All entries are calculated values: the lattice parameter a, static permittivity and refractive index of 6 crystals of space group Pbam that contain oxygen, computed with PBE using VASP.

| crystal | a (Å) | static relative permittivity | long-wavelength refractive index |
|---|---|---|---|
| Mg2SnO4 | 5.21 | 11.1 | 1.897 |
| Ta2O5 | 5.78 | 13.1 | 1.980 |
| Ca2SnO4 | 5.80 | 13.2 | 1.990 |
| Ba2SnO4 | 6.49 | 17.3 | 2.088 |
| Ca2PbO4 | 5.89 | 15.3 | 2.176 |
| Ba2PbO4 | 6.56 | 20.0 | 2.241 |

The lattice parameter a ranges from 5.21 Å for Mg2SnO4 to 6.56 Å for Ba2PbO4. Every crystal occupies the same rank in lattice parameter a as in static permittivity.